**Computed Young's modulus, refractive index and bulk modulus for crystals of space group F-43m**

Here are 9 crystals of space group F-43m, each with its Young's modulus, refractive index and bulk modulus as calculated with PBEsol in Quantum ESPRESSO 7.5.

```
crystal     Young's modulus (GPa)  long-wavelength refractive index  bulk modulus (GPa)
CsKNaAlH6                    49.3                               1.9                  27
ZrSi4GeN8                   346.1                               2.6                 260
HfSi5N8                     363.7                               2.5                 276
BaSrHfTiO6                  265.6                               2.3                 179
HfSiO4                       62.4                               1.5                 112
TiSi4GeN8                   423.6                               2.6                 275
LiHfAlPd                    188.1                               4.5                 128
CsKSiF6                      16.5                               1.4                  19
HfSi4GeN8                   358.1                               2.5                 263
```

LiHfAlPd has the highest refractive index in the table, at 4.5. CsKSiF6 has the lowest refractive index, at 1.4. Ordering the crystals by rising refractive index puts them roughly in order of rising Young's modulus too. Compare LiHfAlPd and HfSi5N8. The refractive index is 4.5 for LiHfAlPd and 2.5 for HfSi5N8, so LiHfAlPd has the higher refractive index. Still, its Young's modulus of 188.1 GPa is lower than the 363.7 GPa of HfSi5N8.

Some of these crystals exist only on paper. Whether the others can all be made is not something these calculations show.